### Computed work function and density of states near the Fermi level of films that contain titanium

The table holds calculated work function and density of states near the Fermi level. It covers 10 films that contain titanium. The method is SCAN, and the program is GPAW. The structures used here come from an earlier relaxation with PBE.

| crystal | crystal structure | film | work function (eV) | DOS within 0.2 eV of the Fermi level (states/eV per atom) |
|---|---|---|---|---|
| TiN(001) | rock salt | 10.6 Å | 2.83 | 0.42 |
| HfTiN2(100) | P4/nmm | 9.4 Å | 3.50 | 0.36 |
| TiCu(100) | – | 8 Å, Cu at the surface | 3.59 | 0.87 |
| TiSi(010) | – | 8 Å, Ti at the surface | 3.60 | 0.75 |
| TiSi2(001) | – | 9 Å, Ti at the surface | 3.71 | 0.72 |
| Ti5Cu3Ag2(100) | – | 8 Å, Ag at the surface | 3.76 | 0.96 |
| TiAl4(001) | – | 10 Å, Al at the surface | 3.80 | 0.57 |
| TiGa3(100) | I4/mmm | 3.8 Å | 4.23 | 0.78 |
| TiTaSi4(001) | – | 9 Å, Ta at the surface | 4.25 | 0.58 |
| TiAl3Pt(001) | – | 10 Å, Pt at the surface | 4.89 | 0.68 |

The density of states near the Fermi level ranges from 0.36 states/eV per atom for HfTiN2(100) to 0.96 states/eV per atom for Ti5Cu3Ag2(100). In this table, density of states near the Fermi level and work function show no clear relation.